We report the mean nearest-neighbour distance and density of 11 crystals of space group P3m1. Each value was calculated with PBEsol, as implemented in the unnamed plane-wave code.

| crystal | mean nearest-neighbour distance (Å) | density (g/cm³) |
|---|---|---|
| In3PN2 | 2.219 | 6.1 |
| TiMoSi | 2.533 | 6.1 |
| HfCo2Cu | 2.494 | 11.2 |
| Hg3TeS2 | 2.580 | 7.8 |
| SrAlGeH | 2.121 | 4.2 |
| Ge2Pb3C | 2.514 | 8.0 |
| HfZnN2 | 2.018 | 9.5 |
| MnFeCo4Ni2 | 2.419 | 9.3 |
| Ti2Al9Ni2Cu2 | 2.484 | 4.2 |
| Nb2Mo2CN3 | 2.166 | 8.7 |
| SrZnCdAs2 | 2.722 | 5.9 |

Across these crystals, the density does not follow the mean nearest-neighbour distance in any clear way. Although their mean nearest-neighbour distance is almost equal, at 2.494 Å for HfCo2Cu and 2.514 Å for Ge2Pb3C, the two differ clearly in density: 11.2 g/cm³ against 8.0 g/cm³.